# Point defects in crystals that contain tantalum: change in volume per atom, distance to the site's neighbours and density of states near the Fermi level from calculation

Listed here are 13 point defects in crystals that contain tantalum together with their change in volume per atom, distance to the site's neighbours and density of states near the Fermi level, which were obtained from PBEsol calculations in the unnamed code.

```
crystal    crystal structure                      defect  change in volume (%)  mean distance to neighbours (Å)  DOS within 0.4 eV of the Fermi level (states/eV per atom)
Ta                       bcc                     6.25% Y                  2.65                             2.95                                                        1.3
TaV2             cubic Laves                      25% Sc                  2.18                             3.00                                                        1.5
Ta3SiC2             P6_3/mmc                       25% B                  1.29                             2.24                                                        0.4
Ta3NiSi4                  Pm                    6.25% As                  0.71                             2.59                                                        0.5
TaC                rock salt   B-doped, cell of 32 atoms                  0.53                             2.23                                                        0.3
TaW2C                   R-3m  In-doped, cell of 28 atoms                  0.11                             2.97                                                        0.5
TaWMo                   I4mm  Nb-doped, cell of 27 atoms                  0.02                             2.95                                                        0.5
Ta2Ni                 I4/mcm  Co-doped, cell of 24 atoms                 −0.12                             2.56                                                        0.9
ZrTa2C3                P-3m1  Sc-doped, cell of 24 atoms                 −0.47                             2.30                                                        0.3
TaNb2SiC4               P3m1   N-doped, cell of 32 atoms                 −0.50                             2.01                                                        0.4
TaGe2                 P6_222  Si-doped, cell of 27 atoms                 −0.53                             2.75                                                        0.3
Hf3TaC4               P4/mmm  Mn-doped, cell of 32 atoms                 −0.70                             2.25                                                        0.2
TaIrSi                  Pnma  Ni-doped, cell of 24 atoms                 −1.08                             2.35                                                        0.3
```

In most cases, a larger change in volume per atom goes together with a higher density of states near the Fermi level. An exception is Ta3SiC2 with 25% B: its change in volume per atom (1.29 %) is larger than that of Co-doped Ta2Ni (−0.12 %), yet its density of states near the Fermi level, 0.4 states/eV per atom, is lower than that of Co-doped Ta2Ni (0.9 states/eV per atom). Likewise, B-doped TaC shows the larger change in volume per atom when compared with N-doped TaNb2SiC4 (0.53 % and −0.50 %, respectively), but its density of states near the Fermi level is lower (0.3 states/eV per atom against 0.4 states/eV per atom). At the upper end of the range of change in volume per atom lies Ta with 6.25% Y with 2.65 %, and at the lower end Ni-doped TaIrSi with −1.08 %.